All entries in the table below, the substitution energy, distance to the site's neighbours and change in volume per atom of 16 point defects in crystals that contain indium, are results of calculations with PBE+D3(BJ) performed in GPAW.

| crystal | crystal structure | defect | substitution energy (eV) | mean distance to neighbours (Å) | change in volume (%) |
|---|---|---|---|---|---|
| GaInSeS | P3m1 | As-doped, cell of 32 atoms | 2.1 | 2.572 | -0.10 |
| Ga3InTeSe3 | P3m1 | Sb-doped, cell of 32 atoms | 2.0 | 2.818 | 0.67 |
| Ga3InS4 | P3m1 | Si-doped, cell of 32 atoms | 1.6 | 2.275 | -0.63 |
| InSe | R3m | As-doped, cell of 28 atoms | 1.5 | 2.612 | -0.50 |
| InS | P6_3/mmc | Si-doped, cell of 32 atoms | 1.3 | 2.316 | -1.50 |
| GaInTeSe | P-6m2 | Ge-doped, −0.5% biaxial strain in the (0001) plane, cell of 32 atoms | 1.3 | 2.595 | 0.11 |
| In4TeSe2S | P3m1 | Pb-doped, cell of 32 atoms | 1.1 | 2.878 | 1.29 |
| Ga2In2TeSe3 | P3m1 | Hg-doped, cell of 32 atoms | 1.0 | 2.658 | -0.93 |
| Ga3InSe4 | P3m1 | Cd-doped, cell of 48 atoms | 0.8 | 2.607 | -1.01 |
| Ga2In2SeS3 | P3m1 | Br-doped, cell of 32 atoms | 0.8 | 2.784 | 0.96 |
| In2Te3 | R-3m | Bi-doped, cell of 35 atoms | 0.8 | 3.134 | -0.03 |
| In2SeS | P-6m2 | Te-doped, cell of 32 atoms | 0.6 | 2.791 | 1.40 |
| Ga3InSe2S2 | P3m1 | Zn-doped, cell of 32 atoms | 0.5 | 2.370 | -2.26 |
| Ga3InSe3S | P3m1 | Cl-doped, cell of 32 atoms | 0.5 | 2.613 | 0.18 |
| GaIn3Te2Se2 | P3m1 | I-doped, cell of 32 atoms | 0.4 | 2.877 | 1.05 |
| GaInTe2 | P-6m2 | Cd-doped, cell of 32 atoms | 0.3 | 2.785 | -1.37 |

Of the crystals in the table, Bi-doped In2Te3 has the largest distance to the site's neighbours, at 3.134 Å, and Si-doped Ga3InS4 the smallest, at 2.275 Å. There is a general tendency for the distance to the site's neighbours to be larger where the change in volume per atom is larger. One exception is Ge-doped GaInTeSe: its change in volume per atom of 0.11 % is larger than that of Cd-doped GaInTe2 (-1.37 %), but its distance to the site's neighbours, 2.595 Å, is smaller than the 2.785 Å of Cd-doped GaInTe2. The same kind of deviation appears for Br-doped Ga2In2SeS3 relative to Bi-doped In2Te3. Here Br-doped Ga2In2SeS3 has the larger change in volume per atom, 0.96 % against -0.03 %, and yet a distance to the site's neighbours of 2.784 Å, which is smaller than the value of 3.134 Å for Bi-doped In2Te3. For the 7 crystals that contain tellurium, the distance to the site's neighbours averages 2.821 Å. The other crystals in the table average 2.549 Å.